The table below lists the formation energy and mean nearest-neighbour distance of 9 crystals that contain nitrogen, calculated with PBE in VASP. The mean atomic mass listed in the table is not a calculated result. It follows directly from the chemical formula.

```
crystal     structure  mean atomic mass (u)  formation energy (eV/atom)  mean nearest-neighbour distance (Å)
Ga7SbAs3N3        R3m                 62.61                        0.01                                 2.18
Co4N            P-43m                 49.95                        0.27                                 1.76
B3SbN4          P-43m                 26.28                        0.39                                 1.74
HfGe2N4           R3m                 54.25                       -0.37                                 1.99
ZnSi2GeN4         I-4                 31.28                       -0.42                                 1.87
Hf3Ti2CN4         R3m                 69.92                       -1.59                                 2.21
LaSc2AlN4       I-4m2                 38.98                       -1.17                                 2.18
Al2Ga2P3N        Fmm2                 37.54                       -0.52                                 2.13
YSc4Al2N7        I4mm                 30.05                       -1.52                                 2.11
```

- The highest formation energy in the table belongs to B3SbN4, at 0.39 eV/atom. The lowest belongs to Hf3Ti2CN4, at -1.59 eV/atom.
- A larger mean nearest-neighbour distance generally goes together with a lower formation energy in this table.
- Ga7SbAs3N3 and YSc4Al2N7 run against this tendency. Ga7SbAs3N3 has the larger mean nearest-neighbour distance of the two (2.18 Å against 2.11 Å), yet its formation energy is higher (0.01 eV/atom against -1.52 eV/atom).
- Of the crystals in the table, 3 contain aluminium. Their mean formation energy is -1.07 eV/atom, while that of the other crystals is -0.29 eV/atom.